For 9 crystals of space group I4_1/a, the elastic constant C12 and minimum optical phonon frequency given below were calculated with PBEsol in the unnamed plane-wave code.

```
crystal  C12 (GPa)  min. optical phonon at Γ (cm⁻¹)
Li4AsH        22.8                               70
Li4PH         23.0                               99
WPbSe4        34.3                               21
WPbS4         36.9                               35
BaWO4         58.4                               59
CaWO4         67.3                               77
MgMoO4        71.0                              117
HfGeS4        75.2                               83
NbO2         112.1                               66
```

At the top of the minimum optical phonon frequency scale stands MgMoO4 with 117 cm⁻¹, at the bottom WPbSe4 with 21 cm⁻¹. The minimum optical phonon frequency and the elastic constant C12 show no clear relation in this table.